# Results for crystals of space group Cm: effective electron mass and band gap

The following table lists 11 crystals of space group Cm together with their effective electron mass and band gap, values that were obtained from PBE+D3(BJ) calculations carried out in GPAW 26.7.0. Before these calculations were carried out, the crystal structures had been relaxed with a different method, PBEsol. As is usual for PBE+D3(BJ), the calculated band gaps are likely to be somewhat smaller than measured values.

```
crystal     electron mass (mₑ)  band gap (eV)
Al3GaSb3As               0.065           0.46
AlGaSe3                  0.172           0.77
Zn10TeSe8S               0.105           1.02
AlGaIn2Se6               0.257           1.02
Zn6TeSe3S2               0.119           1.22
Al3Ga3As5P               0.089           1.33
AlGaS3                   0.570           1.35
AlInO3                   0.267           2.11
In2SiGeO7                0.302           2.57
AlGa3O6                  0.276           2.74
AlGaO3                   0.317           3.29
```

Within this set, AlGaS3 has the largest effective electron mass, at 0.570 mₑ, whereas Al3GaSb3As has the smallest effective electron mass, at 0.065 mₑ. The band gap and the effective electron mass broadly move together in this set, so that crystals with a larger band gap mostly show a larger effective electron mass as well. Al3Ga3As5P runs against this tendency: its band gap of 1.33 eV is larger than that of AlGaSe3 (0.77 eV), yet its effective electron mass, 0.089 mₑ, is smaller than the 0.172 mₑ found for AlGaSe3. The comparison of AlGa3O6 with AlGaS3 gives a further exception. Here the larger band gap belongs to AlGa3O6 (2.74 eV, against 1.35 eV for AlGaS3), while the effective electron mass of AlGa3O6, at 0.276 mₑ, is smaller than the 0.570 mₑ found for AlGaS3. Along AlGaO3 0.317 mₑ, AlGaS3 0.570 mₑ, AlGaSe3 0.172 mₑ, where the changing element moves down its group, the effective electron mass goes up at some steps and down at others. Although the band gap of Al3Ga3As5P (1.33 eV) is almost identical to that of AlGaS3 (1.35 eV), the two differ markedly in effective electron mass, with 0.089 mₑ against 0.570 mₑ.